The effective electron mass and minimum direct gap of crystals of space group Cm

The table lists the effective electron mass and minimum direct gap of 12 crystals of space group Cm. The values were calculated with mBJ in VASP. The calculations used structures relaxed beforehand with PBE. The mean atomic mass depends only on the formula. The calculations do not affect it.

```
crystal	mean atomic mass (u)	electron mass (mₑ)	minimum direct gap (eV)
LuGa3O6	48	0.417	4.499
In2SiGeO7	40	0.394	4.398
YAlGaN3	38	0.805	3.612
AlInO3	38	0.369	3.317
TiSiN2O	24	2.348	2.971
MgZn4CdO6	41	0.360	2.533
Zn2GaIn3O8	48	0.312	2.386
Al2GaIn2N5	42	0.232	2.048
Al2Ga4As3P3	54	0.164	1.841
Cd3TeSeS	96	0.185	1.188
TaNbSe5	96	1.011	0.880
Al2GaIn2Sb5	96	0.057	0.775
```

LuGa3O6 has the largest minimum direct gap in the table (4.499 eV). The smallest belongs to Al2GaIn2Sb5 (0.775 eV). Crystals with a larger minimum direct gap mostly have a lower mean atomic mass.

The tendency does not hold for LuGa3O6 and TiSiN2O. The minimum direct gap of LuGa3O6 is larger: 4.499 eV against 2.971 eV. But its mean atomic mass is higher: 48 u against 24 u. Averaged over the 6 crystals that contain oxygen, the minimum direct gap is 3.351 eV. Averaged over the others, it is 1.724 eV.

These calculations do not tell whether each crystal can be made. Some are known only on paper.